The electron affinity, band gap and ionisation energy of 11 films that contain tellurium were calculated with AM05 in SIESTA and are listed below. Structures: relaxed with PBEsol before these calculations.

| crystal | crystal structure | film | electron affinity (eV) | band gap (eV) | ionisation energy (eV) |
|---|---|---|---|---|---|
| GeSn4Te4Se(11-20) | R3m | 6.5 Å | 4.037 | 0.381 | 4.42 |
| CdHg2Te3(010) | Imm2 | 20.7 Å | 4.307 | 0.574 | 4.88 |
| ScZn2Te3H(11-20) | P-6m2 | 9.7 Å | 4.079 | 0.579 | 4.66 |
| Ge3TeSeS(11-20) | P3m1 | 5.9 Å | 4.111 | 0.630 | 4.74 |
| Pb3Te2Se(110) | I4/mmm | 9.5 Å | 3.698 | 0.724 | 4.42 |
| SnPb2TeSe2(010) | Imm2 | 6.2 Å | 3.219 | 0.978 | 4.20 |
| YInTeSe(11-20) | R3m | 6.3 Å | 2.985 | 1.134 | 4.12 |
| Cd2Hg2Te3Se(11-20) | P3m1 | 6.8 Å | 3.718 | 1.650 | 5.37 |
| GaCuTeS(11-20) | R3m | 4.0 Å | 3.435 | 1.808 | 5.24 |
| Zn5Te2Se2S(11-20) | R3m | 6.1 Å | 3.311 | 2.062 | 5.37 |
| Cd3Te2Se(100) | I-4m2 | 4.5 Å | 3.183 | 2.107 | 5.29 |

Band gap: maximum 2.107 eV (Cd3Te2Se(100)), minimum 0.381 eV (GeSn4Te4Se(11-20)). In most cases, the crystal with the larger band gap has the smaller electron affinity.

This does not hold for Zn5Te2Se2S(11-20) and YInTeSe(11-20). The band gap of Zn5Te2Se2S(11-20), 2.062 eV, exceeds the 1.134 eV of YInTeSe(11-20), but the electron affinity of Zn5Te2Se2S(11-20) is larger: 3.311 eV against 2.985 eV. Another exception follows from the values. Band gap: Ge3TeSeS(11-20) 0.630 eV, GeSn4Te4Se(11-20) 0.381 eV. Electron affinity: Ge3TeSeS(11-20) 4.111 eV, GeSn4Te4Se(11-20) 4.037 eV. Thus Ge3TeSeS(11-20) has the larger band gap of the two, while its electron affinity is larger.